Results for crystals of space group P4/mmm: Debye temperature and elastic constant C13

The Debye temperature and elastic constant C13 given here for 21 crystals of space group P4/mmm were obtained by calculation, with PBEsol as the method and the unnamed code as the code. While the other values are calculated, the mean atomic mass is simply obtained from the chemical formula. It should be kept in mind that these results do not show whether the crystals can all be made, as some are purely theoretical.

| crystal | elastic Debye temperature (K) | C13 (GPa) | mean atomic mass (u) |
|---|---|---|---|
| PdRu | 444 | 211.7 | 103.75 |
| NbCo6Mo | 518 | 200.7 | 67.81 |
| WMo3 | 435 | 182.0 | 117.92 |
| NbCu6Mo | 360 | 180.5 | 71.27 |
| Ta5Mo3 | 276 | 166.7 | 149.07 |
| AlCu2W | 402 | 164.6 | 84.48 |
| AlNi5As | 489 | 155.8 | 56.48 |
| GaNi5P | 513 | 154.4 | 56.31 |
| AlCo2Ag | 409 | 152.5 | 63.18 |
| Ti3TaCu2 | 273 | 139.9 | 75.27 |
| TaNbV2C4 | 760 | 129.1 | 52.97 |
| ZnNiAg2 | 321 | 119.1 | 84.95 |
| Ti4Al5Ag | 484 | 98.4 | 43.42 |
| ZnCdSn2O4 | 308 | 96.1 | 59.90 |
| KSrNb2O6 | 637 | 87.6 | 40.85 |
| TaAl6W | 474 | 74.2 | 65.84 |
| In2Co | 312 | 65.3 | 96.19 |
| HfVB2 | 531 | 65.0 | 62.76 |
| ZrVSiC | 556 | 56.4 | 45.57 |
| La2CuPd | 158 | 54.8 | 111.95 |
| MgZr2As3Cl | 351 | 28.2 | 66.71 |

Among all entries, TaNbV2C4 shows the highest Debye temperature and La2CuPd the lowest Debye temperature, with values of 760 K and 158 K respectively. As a broad tendency, the crystals with a higher Debye temperature are the ones with a lower mean atomic mass, though not in every case. The tendency does not hold for PdRu and ZnCdSn2O4. Here the crystal with the higher Debye temperature is PdRu (444 K against 308 K), but the mean atomic mass of PdRu (103.75 u) is higher than that of ZnCdSn2O4 (59.90 u). The crystals Ta5Mo3 and Ti3TaCu2 have nearly the same Debye temperature (276 K and 273 K) but clearly different values of mean atomic mass, 149.07 u and 75.27 u respectively.